# Ionisation energy and minimum direct gap of films that contain zinc

The following table reports the ionisation energy and minimum direct gap of 8 films that contain zinc. All values were computed at the PBE level with VASP 6.6.1.

```
crystal              crystal structure    film  ionisation energy (eV)  minimum direct gap (eV)
ZnBi(010)                         Pbca   8.1 Å                    4.31                     0.55
Zn2Hg2TeSe2S(11-20)                R3m   6.4 Å                    5.51                     1.14
Zn4CdSe5(11-20)                    R3m   8.2 Å                    5.73                     1.68
Zn2BeHg2Te5(11-20)                 R3m   4.4 Å                    5.35                     1.79
ZnTe(11-20)                   wurtzite  10.9 Å                    5.30                     1.84
Zn5Se4S(11-20)                     R3m   8.0 Å                    5.79                     1.94
ZnHgSeS(11-20)                    P3m1   4.1 Å                    5.98                     2.04
Zn4CdS5(100)                     I-4m2   3.9 Å                    5.94                     2.43
```

Of all entries, ZnHgSeS(11-20) shows the highest ionisation energy, 5.98 eV, and ZnBi(010) the lowest, 4.31 eV. There is a tendency for the minimum direct gap to increase along with the ionisation energy: crystals with a higher ionisation energy mostly have a larger minimum direct gap. One departure from the trend involves Zn2Hg2TeSe2S(11-20) and ZnTe(11-20): Zn2Hg2TeSe2S(11-20) has the higher ionisation energy of the two (5.51 eV versus 5.30 eV) but the smaller minimum direct gap (1.14 eV versus 1.84 eV).